# Table of Drude plasma energy and density of states near the Fermi level for crystals of space group P-3m1

For 8 crystals of space group P-3m1, the Drude plasma energy and density of states near the Fermi level were calculated with PBEsol, using the unnamed plane-wave code. The results are given in the table below.

\begin{tabular}{lrr}
\hline
crystal & Drude plasma energy (eV) & DOS within 0.2 eV of the Fermi level (states/eV per atom) \\
\hline
HfWC2 & 4.017 & 0.4 \\
SrCu2Sb2 & 4.035 & 0.4 \\
Al3Pd2 & 5.880 & 0.2 \\
LaAl2Sb2 & 4.858 & 0.6 \\
CuAgSn2 & 7.474 & 0.3 \\
Zn2CdSb2 & 4.789 & 0.3 \\
CuIr & 6.358 & 0.9 \\
NbAl2Ru3 & 3.720 & 0.5 \\
\hline
\end{tabular}

The highest Drude plasma energy in the table belongs to CuAgSn2, at 7.474 eV, and the lowest to NbAl2Ru3, at 3.720 eV. Knowing the density of states near the Fermi level of a crystal in this table gives no clear indication of its Drude plasma energy. Separating the 3 crystals that contain copper from the rest gives a mean Drude plasma energy of 5.956 eV for the former and 4.653 eV for the latter.